### Density and mean nearest-neighbour distance for a set of crystals of two elements: calculated values

For 11 crystals of two elements, the density and mean nearest-neighbour distance were calculated with PET-MAD-S 1.6 using UPET. The results are collected in the following table.

| crystal | density (g/cm³) | mean nearest-neighbour distance (Å) |
|---|---|---|
| SnO2 (P3_121) | 5.0 | 1.95 |
| Bi2O3 (P-3m1) | 10.1 | 2.37 |
| Nb3Pb (Pm-3n) | 10.5 | 2.76 |
| TiO2 (Pbcn) | 4.3 | 1.87 |
| TiGe2 (I4/mmm) | 6.7 | 2.76 |
| PO2 (fluorite) | 4.0 | 2.04 |
| SiGe2 (P-6m2) | 4.4 | 2.41 |
| Si5C (I-4m2) | 2.6 | 2.16 |
| AlSb (NiAs type) | 5.3 | 2.86 |
| TaAl (CsCl type) | 10.6 | 2.77 |
| Th2Ge (I4/mcm) | 11.0 | 3.10 |

Of the crystals in the table, Th2Ge has the highest density at 11.0 g/cm³, and Si5C the lowest at 2.6 g/cm³. In general, the density is higher where the mean nearest-neighbour distance is larger, with some exceptions. Not every pair follows the trend, however. AlSb has a larger mean nearest-neighbour distance than Nb3Pb, with 2.86 Å compared with 2.76 Å, but its density of 5.3 g/cm³ is lower than the 10.5 g/cm³ of Nb3Pb. TiGe2 and TaAl differ little in mean nearest-neighbour distance, with 2.76 Å and 2.77 Å respectively, but considerably in density, with 6.7 g/cm³ and 10.6 g/cm³.